Table of bulk modulus, minimum optical phonon frequency and Young's modulus for crystals of space group Pmm2

All 12 crystals of space group Pmm2 in the table were run through UPET with PET-OMat-S to obtain their bulk modulus, minimum optical phonon frequency and Young's modulus.

```json
[
  {"crystal": "VMoN2", "bulk modulus (GPa)": 355.9, "min. optical phonon at Γ (cm⁻¹)": 224, "Young's modulus (GPa)": 498.6},
  {"crystal": "MnCoB4", "bulk modulus (GPa)": 275.9, "min. optical phonon at Γ (cm⁻¹)": 230, "Young's modulus (GPa)": 408.9},
  {"crystal": "TaNbMo2P4", "bulk modulus (GPa)": 195.3, "min. optical phonon at Γ (cm⁻¹)": 81, "Young's modulus (GPa)": 301.3},
  {"crystal": "MnFe2CoNi8", "bulk modulus (GPa)": 170.1, "min. optical phonon at Γ (cm⁻¹)": 111, "Young's modulus (GPa)": 233.2},
  {"crystal": "Fe2Ni3PdPt2", "bulk modulus (GPa)": 114.2, "min. optical phonon at Γ (cm⁻¹)": 90, "Young's modulus (GPa)": 210.3},
  {"crystal": "Nb3AlNiMo3", "bulk modulus (GPa)": 184.5, "min. optical phonon at Γ (cm⁻¹)": 97, "Young's modulus (GPa)": 201.2},
  {"crystal": "Ta3NbSi4", "bulk modulus (GPa)": 172.7, "min. optical phonon at Γ (cm⁻¹)": 62, "Young's modulus (GPa)": 148.9},
  {"crystal": "Cu4Ag3Pt", "bulk modulus (GPa)": 126.9, "min. optical phonon at Γ (cm⁻¹)": 82, "Young's modulus (GPa)": 101.9},
  {"crystal": "Al4In4Sb5As3", "bulk modulus (GPa)": 47.1, "min. optical phonon at Γ (cm⁻¹)": 30, "Young's modulus (GPa)": 64.0},
  {"crystal": "CuAuPdSn", "bulk modulus (GPa)": 116.4, "min. optical phonon at Γ (cm⁻¹)": 53, "Young's modulus (GPa)": 55.5},
  {"crystal": "MgBeCd2Se4", "bulk modulus (GPa)": 49.3, "min. optical phonon at Γ (cm⁻¹)": 45, "Young's modulus (GPa)": 52.8},
  {"crystal": "YHfNbAl", "bulk modulus (GPa)": 82.3, "min. optical phonon at Γ (cm⁻¹)": 69, "Young's modulus (GPa)": 38.0}
]
```

Crystals with a higher minimum optical phonon frequency tend to have a higher Young's modulus as well, though not in every case. An exception is Nb3AlNiMo3 against TaNbMo2P4. Its minimum optical phonon frequency is higher (97 cm⁻¹ against 81 cm⁻¹), yet its Young's modulus is lower (201.2 GPa against 301.3 GPa).